**Computed band gap and lattice parameter a of crystals of space group P-1 that contain oxygen**

The table below lists the band gap and lattice parameter a of 8 crystals of space group P-1 that contain oxygen, calculated with optB88-vdW in SIESTA 5.4.2.

| crystal | band gap (eV) | a (Å) |
|---|---|---|
| H3Se2C4NO | 0.544 | 4.56 |
| H3C4S2NO | 0.864 | 4.57 |
| ZrTiSiSnO8 | 1.622 | 4.67 |
| AuO2F6 | 0.000 | 4.75 |
| ZrHfTi2O8 | 2.100 | 4.77 |
| ZrHf2TiO8 | 2.431 | 4.81 |
| HfTa2WO8 | 0.000 | 4.89 |
| HfTaW2O8 | 0.000 | 4.95 |

Of the crystals in the table, HfTaW2O8 has the largest lattice parameter a, at 4.95 Å, and H3Se2C4NO has the smallest, at 4.56 Å. No consistent pattern links the lattice parameter a to the band gap among these crystals. A mean lattice parameter a of 4.85 Å is found for the 4 crystals that contain hafnium, compared with 4.64 Å for all other entries.